Point defects in crystals that contain magnesium: calculated defect formation energy and maximum atomic spin moment

This table collects calculated defect formation energy and maximum atomic spin moment for 14 point defects in crystals that contain magnesium, obtained with PBEsol in GPAW.

```
crystal     crystal structure                                                                 defect  defect formation energy (eV)  max. spin moment of an atom (μB)
KMgF3        cubic perovskite                                           Mg vacancy, cell of 39 atoms                          12.9                              0.16
Mg3CdF8                  Pmmm                             Mg vacancy (site 3 of 3), cell of 35 atoms                          12.4                              0.19
MgCdF4                   Cmmm  Mg vacancy, +1.5% biaxial strain in the (010) plane, cell of 23 atoms                          11.9                              0.18
MgSiO3                   C2/m                                           Mg vacancy, cell of 29 atoms                           7.7                              0.37
Mg2Zn2CdO5                 Cm                             Zn vacancy (site 1 of 2), cell of 29 atoms                           6.0                              0.20
Mg2SiSnN4                 I-4                                    Mg-on-Si antisite, cell of 40 atoms                           5.8                              0.11
Mg2ZnO3                 P-3m1   Zn vacancy, +3% biaxial strain in the (0001) plane, cell of 23 atoms                           5.4                              0.13
MgZn2CdO4                  Pm                                           Cd vacancy, cell of 31 atoms                           4.7                              0.20
MgZnGe2O6                  R3                      Zn-on-Ge antisite (site 1 of 2), cell of 40 atoms                           4.5                              0.19
MgSiP2                  I-42d                                            P vacancy, cell of 31 atoms                           2.9                              0.09
Mg4Si3SnN8                P-4                                       H interstitial, cell of 33 atoms                           2.4                              0.14
MgCd2AsP                 P3m1                                           Mg vacancy, cell of 29 atoms                           2.1                              0.00
MgCuP                    Pnma                                     Cu-on-P antisite, cell of 24 atoms                           1.9                              0.00
MgF2                 P4_2/mnm   F vacancy, −2.4% biaxial strain in the (001) plane, cell of 23 atoms                           1.5                              0.04
```

For the 3 crystals that contain phosphorus, the mean maximum atomic spin moment comes to 0.03 μB. The remaining crystals average 0.17 μB. Most crystals with a higher defect formation energy also show a larger maximum atomic spin moment, although the pattern is not strict. The Mg vacancy in KMgF3 has a higher defect formation energy than the Cd vacancy in MgZn2CdO4 (12.9 eV against 4.7 eV), yet its maximum atomic spin moment is smaller: 0.16 μB against 0.20 μB. The Mg-on-Si antisite in Mg2SiSnN4 and the Zn-on-Ge antisite in MgZnGe2O6 also break the tendency: the Mg-on-Si antisite in Mg2SiSnN4 has the higher defect formation energy, 5.8 eV compared with 4.5 eV, while its maximum atomic spin moment of 0.11 μB is smaller than the 0.19 μB of the Zn-on-Ge antisite in MgZnGe2O6. Defect energies are for neutral defects, with atoms exchanged with the pure elements.